For 11 crystals with the antifluorite structure, the table gives the band gap, volume per atom and density as calculated with AM05 in VASP. Unlike the other columns, the mean atomic mass is not a calculated result but follows from the formula.

| crystal | band gap (eV) | volume per atom (Å³) | density (g/cm³) | mean atomic mass (u) |
|---|---|---|---|---|
| K2O | 1.94 | 21.88 | 2.38 | 31 |
| Rb2Se | 1.92 | 43.46 | 3.18 | 83 |
| Cd2C | 0.00 | 16.20 | 8.09 | 79 |
| Na2Se | 2.10 | 26.40 | 2.62 | 42 |
| In2Pt | 0.00 | 21.53 | 10.92 | 142 |
| Be2C | 1.03 | 6.70 | 2.48 | 10 |
| Mg2C | 0.64 | 13.33 | 2.52 | 20 |
| Cu2O | 0.00 | 10.88 | 7.28 | 48 |
| Zn2Si | 0.00 | 16.39 | 5.36 | 53 |
| Li2O | 4.92 | 8.19 | 2.02 | 10 |
| Rb2O | 1.54 | 25.91 | 3.99 | 62 |

The band gap and the density mostly move in opposite directions in this table. Rb2Se and Be2C break the tendency. The band gap is larger for Rb2Se (1.92 eV, against 1.03 eV), while the density is higher for Rb2Se (3.18 g/cm³, against 2.48 g/cm³). Likewise, Rb2O has a larger band gap than Mg2C (1.54 eV against 0.64 eV), and still its density of 3.99 g/cm³ is higher than the 2.52 g/cm³ we compute for Mg2C. The mean band gap comes to 2.10 eV for the 4 crystals that contain oxygen, against 0.81 eV for the rest.